Calculated values only: density of states near the Fermi level and Fermi velocity of 10 crystals that contain tantalum, obtained with SIESTA at the BLYP level. Structures used here were first relaxed at the PBEsol level. No calculation lies behind the mean atomic mass. It is fixed by the composition in the formula.

| crystal | structure | mean atomic mass (u) | DOS within 0.2 eV of the Fermi level (states/eV per atom) | mean Fermi velocity (×10⁵ m/s) |
|---|---|---|---|---|
| TaCu2Rh | P4/mmm | 102.74 | 1.06 | 2.891 |
| TaCo2Rh | P4/mmm | 100.43 | 0.83 | 3.225 |
| TaRhRu2 | P4/mmm | 121.50 | 0.95 | 4.820 |
| TaNb2Re | P2/m | 138.24 | 0.65 | 6.034 |
| TaRhIr2 | P4/mmm | 167.07 | 0.40 | 6.285 |
| TaNbC2 | P-6m2 | 74.47 | 0.42 | 6.296 |
| TaNbN | P3m1 | 95.95 | 0.38 | 6.372 |
| TiTaCN | R3m | 63.71 | 0.33 | 6.734 |
| TaNbMo2 | C2/m | 116.44 | 0.65 | 6.999 |
| TaNbW2 | C2/m | 160.38 | 0.62 | 7.112 |

Crystals with a higher density of states near the Fermi level mostly have a lower Fermi velocity, though not in every case. Not every pair fits. TaNbMo2 has 0.65 states/eV per atom for the density of states near the Fermi level and TaRhIr2 has 0.40 states/eV per atom, but the Fermi velocity of TaNbMo2 (6.999 ×10⁵ m/s) is higher than that of TaRhIr2 (6.285 ×10⁵ m/s). The density of states near the Fermi level ranges from 0.33 states/eV per atom for TiTaCN to 1.06 states/eV per atom for TaCu2Rh.